# Substitution energy and gap between filled and empty levels of point defects in crystals that contain bromine

The table lists 9 point defects in crystals that contain bromine with their substitution energy and gap between filled and empty levels. All values were calculated with PBE+D3(BJ) in GPAW.

| crystal | crystal structure | defect | substitution energy (eV) | gap between filled and empty levels (eV) |
|---|---|---|---|---|
| Cu2BrCl | P4_2cm | Ag-doped, cell of 32 atoms | −0.08 | 1.9 |
| MgBr2 | CdI2 type | Se-doped, −0.5% biaxial strain in the (0001) plane, cell of 27 atoms | 2.82 | 0.4 |
| SiPBr | Ima2 | Te-doped, cell of 30 atoms | 1.19 | 0.3 |
| BeBr2 | Ibam | Ag-doped, cell of 30 atoms | 3.10 | 0.3 |
| CdHgI2Br2 | P-4m2 | Se-doped, cell of 24 atoms | 1.91 | 0.1 |
| BiSBr | Pnma | I-doped, cell of 24 atoms | 1.04 | 0.0 |
| CdHgBr4 | P-4m2 | Al-doped, +2% biaxial strain in the (001) plane, cell of 24 atoms | 0.13 | 0.0 |
| Ta2PdBr3N3 | Cm | Te-doped, cell of 27 atoms | 1.38 | 0.0 |
| MgCdI2Br2 | Pmm2 | Se-doped, cell of 24 atoms | 1.87 | 0.0 |

Of all crystals here, Ag-doped BeBr2 has the highest substitution energy. Its value is 3.10 eV. The lowest substitution energy belongs to Ag-doped Cu2BrCl, with −0.08 eV. In this table, the substitution energy and the gap between filled and empty levels show no clear relation.